**Crystals of the CdI2 type and their maximum zone-centre phonon frequency without LO shift, minimum optical phonon frequency, lattice parameter c and Fermi velocity**

Each row of the table is one of 6 crystals of the CdI2 type. The columns give the maximum zone-centre phonon frequency without LO shift, minimum optical phonon frequency, lattice parameter c and Fermi velocity from WC calculations. SIESTA was used for all of them.

```
crystal,"max. phonon at Γ, no LO shift (cm⁻¹)",min. optical phonon at Γ (cm⁻¹),c (Å),mean Fermi velocity (×10⁵ m/s)
LiSi2,483.5,204.6,4.36,5.59
CaSi2,433.1,184.9,4.82,6.59
MgSi2,442.5,137.7,4.89,8.94
NaGe2,240.7,113.5,5.02,4.99
SrSi2,414.0,155.6,5.05,6.28
Al2In,255.4,40.6,7.47,13.18
```

Look at the minimum optical phonon frequency and the lattice parameter c side by side. Where the minimum optical phonon frequency is higher, the lattice parameter c is mostly smaller. SrSi2 and MgSi2 do not fit the tendency. SrSi2 has a higher minimum optical phonon frequency (155.6 cm⁻¹, against 137.7 cm⁻¹ for MgSi2). Its lattice parameter c is larger all the same (5.05 Å, against 4.89 Å).